**Calculated mean nearest-neighbour distance and band gap for crystals of space group P2_1/c**

This table holds the calculated mean nearest-neighbour distance and band gap of 11 crystals of space group P2_1/c. The calculations were done in CP2K 2026.2 at the PBE level.

```
crystal	mean nearest-neighbour distance (Å)	band gap (eV)
Rb2BaSrBr6	3.197	4.3
SnPO3	1.679	3.8
TiO2	1.913	2.3
HfTiO4	1.985	2.1
Pb2O3	2.220	1.0
ZrSe2	2.671	0.4
CoSb2	2.560	0.0
RuSb4	2.697	0.0
TiIrO4	1.996	0.0
CaLa2NbO6	2.159	0.0
NiPtAs4	2.435	0.0
```

If you sort the crystals by band gap, the mean nearest-neighbour distance does not rise or fall in any clear pattern.